Computed electron affinity and band gap for films that contain cadmium

The table brings together 7 films that contain cadmium and their electron affinity and band gap, every figure the result of a calculation with PBEsol, run in PySCF 2.15.1. Each structure had first been relaxed with PBE, a separate method from that used for the calculations themselves.

<table>
<tr><th>crystal</th><th>crystal structure</th><th>film</th><th>electron affinity (eV)</th><th>band gap (eV)</th></tr>
<tr><td>CdHgS2(11-20)</td><td>R3m</td><td>8.4 Å</td><td>4.634</td><td>1.12</td></tr>
<tr><td>In2CdSe4(101)</td><td>I-42m</td><td>5.3 Å</td><td>4.620</td><td>1.26</td></tr>
<tr><td>CdTe(10-10)</td><td>wurtzite</td><td>12.1 Å</td><td>4.093</td><td>1.20</td></tr>
<tr><td>CdS(110)</td><td>zinc blende</td><td>4.2 Å</td><td>3.986</td><td>2.12</td></tr>
<tr><td>Cd3Te2Se(010)</td><td>Imm2</td><td>6.9 Å</td><td>3.894</td><td>1.52</td></tr>
<tr><td>Cd2SeS(11-20)</td><td>R3m</td><td>4.3 Å</td><td>3.828</td><td>2.07</td></tr>
<tr><td>CdSe(110)</td><td>zinc blende</td><td>4.4 Å</td><td>3.803</td><td>1.98</td></tr>
</table>

The electron affinity and the band gap pull in opposite directions for most of these crystals, a larger electron affinity generally coming with a smaller band gap. One pair that breaks the pattern is CdS(110) and CdSe(110). Although CdS(110) has a larger electron affinity (3.986 eV, compared with 3.803 eV for CdSe(110)), its band gap is larger (2.12 eV, compared with 1.98 eV). For electron affinity, CdHgS2(11-20) sits at the upper end of the table with 4.634 eV and CdSe(110) at the lower end with 3.803 eV.